**Distance to the site's neighbours, change in volume per atom and density of states near the Fermi level of point defects in crystals that contain nickel**

We tabulate the distance to the site's neighbours, change in volume per atom and density of states near the Fermi level for 7 point defects in crystals that contain nickel. Every entry was calculated. The method is PBEsol, and the program is VASP.

| crystal | crystal structure | defect | mean distance to neighbours (Å) | change in volume (%) | DOS within 0.4 eV of the Fermi level (states/eV per atom) |
|---|---|---|---|---|---|
| Co3NiSi4 | R3 | 6.25% Al | 2.5523 | 0.6 | 0.326 |
| MnCo4Ni3 | P-4m2 | 6.25% Fe | 2.4526 | 0.2 | 1.138 |
| FeCo2Ni | P4/mmm | Ga-doped, cell of 32 atoms | 2.4933 | 0.4 | 1.052 |
| Fe3CoNiPd | P4mm | 8.33% Al | 2.5109 | 0.2 | 0.906 |
| Ni2RuSi6 | P-3m1 | 25% Fe | 2.3111 | −0.7 | 0.373 |
| CoNi2PdSi4 | Pm | 12.5% Pt | 2.4159 | 1.7 | 0.270 |
| Co5Ni4Pd | P3m1 | 25% Fe | 2.4989 | 0.7 | 1.184 |

In this table, the change in volume per atom and the density of states near the Fermi level show no clear relation. The 3 crystals that contain silicon have a mean density of states near the Fermi level of 0.323 states/eV per atom. The remaining crystals average 1.070 states/eV per atom. Of all crystals here, Co5Ni4Pd with 25% Fe has the highest density of states near the Fermi level. Its value is 1.184 states/eV per atom. The lowest density of states near the Fermi level is that of CoNi2PdSi4 with 12.5% Pt, at 0.270 states/eV per atom.